Calculated electron affinity and minimum direct gap of films that contain bromine

We calculate electron affinity and minimum direct gap for 13 films that contain bromine with HSE06@PBE, using GPAW, and list them below. Structure relaxation precedes these calculations and uses r2SCAN.

```
crystal          crystal structure                               film  electron affinity (eV)  minimum direct gap (eV)
Si2Ge2Br(0001)                   –  13 Å, H-capped, Br at the surface                     4.6                      1.3
CsAuBr3(100)                I4/mmm                              3.8 Å                     4.8                      1.6
Ca2BrN(11-20)                 R-3m                              3.7 Å                     1.7                      2.0
AgBr(110)                rock salt                             14.0 Å                     4.4                      2.1
K2PtBr6(111)                 Fm-3m                             12.2 Å                     4.7                      2.4
Cs2SeBr6(111)                Fm-3m                             18.5 Å                     4.0                      2.8
Rb2SnBr6(111)                Fm-3m                              6.1 Å                     4.4                      2.8
PbHBrO(100)                   Pnma                             10.9 Å                     3.5                      3.9
Cs2IBr(110)                 P4/mmm                              6.2 Å                     1.3                      4.6
Cs3BrCl2(10-10)              P-3m1                              8.6 Å                     1.5                      4.7
SrHBr(100)                  P4/nmm                              6.3 Å                     1.3                      4.8
KBrO3(11-20)                   R3m                              8.9 Å                     1.9                      5.7
LiBr(001)                rock salt                              8.3 Å                     1.5                      6.0
```

Crystals with a larger electron affinity tend to have a smaller minimum direct gap. Not every pair follows the rule. The electron affinity of Rb2SnBr6(111) is larger than that of Ca2BrN(11-20), 4.4 eV against 1.7 eV, yet its minimum direct gap, 2.8 eV, is larger than that of Ca2BrN(11-20), 2.0 eV.